# Gap between filled and empty levels and maximum atomic spin moment of point defects in crystals that contain sulfur

Calculations with PBEsol in CP2K give the gap between filled and empty levels and maximum atomic spin moment of the 9 point defects in crystals that contain sulfur listed in the table below.

\begin{tabular}{lrrrr}
\hline
crystal & crystal structure & defect & gap between filled and empty levels (eV) & max. spin moment of an atom (μB) \\
\hline
SrCu2S2 & I4/mmm & H interstitial, cell of 46 atoms & 0.00 & 0.222 \\
Co3Sn2S2 & R-3m & 12.5\% Sb & 0.00 & 0.429 \\
Zn4SeS3 & Pm & 6.25\% In & 0.00 & 0.424 \\
Cd2HgS3 & I-4m2 & Hg vacancy, +1\% biaxial strain in the (001) plane, cell of 29 atoms & 0.00 & 0.000 \\
FeAg2SnS4 & Fmm2 & Ge-doped, cell of 32 atoms & 0.08 & 3.254 \\
AgCSN & C2/c & Sb-doped, cell of 32 atoms & 0.09 & 0.513 \\
TlBS3 & P2\_1/c & 25\% Si & 0.11 & 0.454 \\
Li3BS3 & Pnma & Ge-doped, cell of 28 atoms & 0.48 & 0.486 \\
Cs2S3 & Cmc2\_1 & P-doped, cell of 30 atoms & 0.54 & 0.555 \\
\hline
\end{tabular}

The gap between filled and empty levels tends to follow the maximum atomic spin moment. Crystals whose maximum atomic spin moment is larger mostly show a larger gap between filled and empty levels, though not in every case. Compare Ge-doped FeAg2SnS4 with Ge-doped Li3BS3. The maximum atomic spin moment is 3.254 μB for Ge-doped FeAg2SnS4 and 0.486 μB for Ge-doped Li3BS3, so that of Ge-doped FeAg2SnS4 is larger. Even so, the gap between filled and empty levels of Ge-doped FeAg2SnS4, 0.08 eV, is smaller than that of Ge-doped Li3BS3, 0.48 eV.